**Calculated change in volume per atom and maximum atomic spin moment for cadmium-doped crystals**

Calculated values only: change in volume per atom and maximum atomic spin moment of 13 cadmium-doped crystals, obtained with the unnamed code at the HSE06 level.

```json
[
  {"crystal": "La2O3", "crystal structure": "P-3m1", "defect": "Cd-doped, cell of 45 atoms", "change in volume (%)": 0.1, "max. spin moment of an atom (μB)": 0.227},
  {"crystal": "Ca2SnO4", "crystal structure": "Pbam", "defect": "Cd-doped, cell of 28 atoms", "change in volume (%)": 1.1, "max. spin moment of an atom (μB)": 0.316},
  {"crystal": "TaAlCo2", "crystal structure": "Heusler", "defect": "Cd-doped, cell of 32 atoms", "change in volume (%)": 1.4, "max. spin moment of an atom (μB)": 1.396},
  {"crystal": "SnO2", "crystal structure": "Pbcn", "defect": "Cd-doped, cell of 24 atoms", "change in volume (%)": 1.6, "max. spin moment of an atom (μB)": 0.345},
  {"crystal": "Cs3K2AgSb2", "crystal structure": "R-3m", "defect": "Cd-doped, cell of 32 atoms", "change in volume (%)": 1.7, "max. spin moment of an atom (μB)": 0.031},
  {"crystal": "Ga2S3", "crystal structure": "P6_1", "defect": "Cd-doped, cell of 30 atoms", "change in volume (%)": 1.9, "max. spin moment of an atom (μB)": 0.406},
  {"crystal": "MgAl2O4", "crystal structure": "Cmcm", "defect": "Cd-doped, cell of 70 atoms", "change in volume (%)": 2.1, "max. spin moment of an atom (μB)": 0.395},
  {"crystal": "SrAl4O7", "crystal structure": "C2/c", "defect": "Cd-doped, cell of 48 atoms", "change in volume (%)": 2.6, "max. spin moment of an atom (μB)": 0.583},
  {"crystal": "Si2N2O", "crystal structure": "Cmc2_1", "defect": "Cd-doped, cell of 40 atoms", "change in volume (%)": 2.8, "max. spin moment of an atom (μB)": 0.589},
  {"crystal": "LiNbO3", "crystal structure": "R3c", "defect": "Cd-doped, cell of 40 atoms", "change in volume (%)": 3.0, "max. spin moment of an atom (μB)": 0.808},
  {"crystal": "Ta2O5", "crystal structure": "C2/c", "defect": "Cd-doped, cell of 28 atoms", "change in volume (%)": 3.4, "max. spin moment of an atom (μB)": 1.124},
  {"crystal": "NbAlO4", "crystal structure": "C2/m", "defect": "Cd-doped, cell of 36 atoms", "change in volume (%)": 4.3, "max. spin moment of an atom (μB)": 0.672},
  {"crystal": "MnB2", "crystal structure": "P6/mmm", "defect": "Cd-doped, cell of 24 atoms", "change in volume (%)": 7.5, "max. spin moment of an atom (μB)": 3.894}
]
```

A larger maximum atomic spin moment tends to come with a larger change in volume per atom in this set. Cd-doped TaAlCo2 and Cd-doped SrAl4O7 go against this: Cd-doped TaAlCo2 has the larger maximum atomic spin moment (1.396 μB against 0.583 μB), yet its change in volume per atom is smaller, 1.4 % against 2.6 %. Between Cd-doped La2O3 (0.1 %) and Cd-doped MnB2 (7.5 %) lies the whole spread of change in volume per atom in this table.